We calculated the band gap and formation energy of 10 crystals that contain sulfur. The method was WC, and the program was SIESTA 5.4.2. The results are in the table.

| crystal | structure | band gap (eV) | formation energy (eV/atom) |
|---|---|---|---|
| Cu2SeS | P3m1 | 0.00 | −0.06 |
| Cu3S2 | P4mm | 0.00 | −0.18 |
| Hg5Se2S3 | R-3m | 0.00 | −0.23 |
| GaIn3Te2S2 | F222 | 0.00 | −0.30 |
| Cd2Hg5S7 | R3m | 0.00 | −0.38 |
| Zn2SeS | R-3m | 0.00 | −0.54 |
| CdS | P6_3mc | 1.20 | −0.64 |
| TiCuS2 | P-3m1 | 0.00 | −1.11 |
| ZrTiS4 | P2_12_12 | 0.26 | −1.46 |
| Ba2SO | R-3m | 1.94 | −2.53 |

The formation energy ranged from −2.53 eV/atom for Ba2SO to −0.06 eV/atom for Cu2SeS. We saw a tendency in the table. Where the formation energy was higher, the band gap was mostly smaller. An exception appeared with CdS. Its formation energy of −0.64 eV/atom exceeded the −1.11 eV/atom of TiCuS2. Its band gap of 1.20 eV was nonetheless larger than that of TiCuS2, which was 0.00 eV. The mean formation energy was −0.28 eV/atom for the 3 crystals that contain selenium. It was −0.94 eV/atom for all other crystals.